Density of states near the Fermi level, density and volume per atom across crystals that contain tin

Take 17 crystals that contain tin. Their density of states near the Fermi level, density and volume per atom were worked out with PBE in the unnamed plane-wave code, and that is what the table shows. Unlike the other columns, the mean atomic mass follows from the formula alone.

| crystal | structure | DOS within 0.2 eV of the Fermi level (states/eV per atom) | density (g/cm³) | mean atomic mass (u) | volume per atom (Å³) |
|---|---|---|---|---|---|
| Ba4TlCdSn2 | R-3m | 0.733 | 5.93 | 137.9 | 38.648 |
| Ag3AuSn4 | C2/m | 0.385 | 8.63 | 124.4 | 23.933 |
| Pt2Sn3 | P6_3/mmc | 0.359 | 11.10 | 149.3 | 22.339 |
| In3Cu2Au2Sn | Pmm2 | 0.332 | 10.06 | 123.0 | 20.297 |
| Hf3Ge2SnC2 | P3m1 | 0.448 | 8.44 | 102.9 | 20.261 |
| Si3Ge3Sn2C2 | R3m | 0.134 | 4.77 | 56.4 | 19.607 |
| Ag5AuSn2 | Pmm2 | 0.301 | 10.39 | 121.7 | 19.448 |
| CuSn | NiAs type | 0.342 | 7.82 | 91.1 | 19.341 |
| GeSn4C3 | P3m1 | 0.241 | 6.28 | 72.9 | 19.287 |
| Si3Ge3Sn2C2 | Cm | 0.097 | 4.88 | 56.4 | 19.170 |
| Pd3GeSn2 | R-3m | 0.407 | 9.34 | 104.9 | 18.645 |
| Pt2SiSn | Pmc2_1 | 0.269 | 12.29 | 134.2 | 18.139 |
| CuAuPd2Sn2 | P-3m1 | 0.290 | 11.12 | 118.5 | 17.687 |
| SnSO | P4/nmm | 0.505 | 5.45 | 55.6 | 16.946 |
| CoNiSn2 | Pmm2 | 0.571 | 8.79 | 88.8 | 16.765 |
| Mn6SnBi | P-6m2 | 0.836 | 9.49 | 82.2 | 14.380 |
| MnNi2Sn | Heusler | 0.655 | 8.69 | 72.8 | 13.899 |

As far as this table goes, the volume per atom and the density of states near the Fermi level have no clear connection. Mn6SnBi comes out with the highest density of states near the Fermi level in the table, 0.836 states/eV per atom, while Si3Ge3Sn2C2 (Cm) has the lowest, 0.097 states/eV per atom.